Here are 7 crystals of space group P-43m that contain tellurium with their lattice parameter a and Debye temperature. The values come from PBEsol calculations run in the unnamed code.

```
crystal	a (Å)	elastic Debye temperature (K)
Be4Te3O	5.17	381.90
MnCd3Te4	6.41	159.64
Hg4Te3S	6.35	127.95
Hg3PbTe4	6.69	75.74
Hg4TeS3	6.04	148.36
TaCu3Te4	5.86	204.01
Cd3HgTe4	6.49	153.43
```

At the top end for Debye temperature is Be4Te3O with 381.90 K. At the bottom is Hg3PbTe4 with 75.74 K. The Debye temperature and the lattice parameter a tend to move in opposite directions here. Where the Debye temperature is higher, the lattice parameter a is usually smaller. One exception is MnCd3Te4 compared with Hg4TeS3: the Debye temperature of MnCd3Te4 is higher (159.64 K against 148.36 K), but its lattice parameter a is larger, at 6.41 Å against 6.04 Å. The mean Debye temperature is 126.37 K among the 4 crystals that contain mercury and 248.52 K among the remaining ones.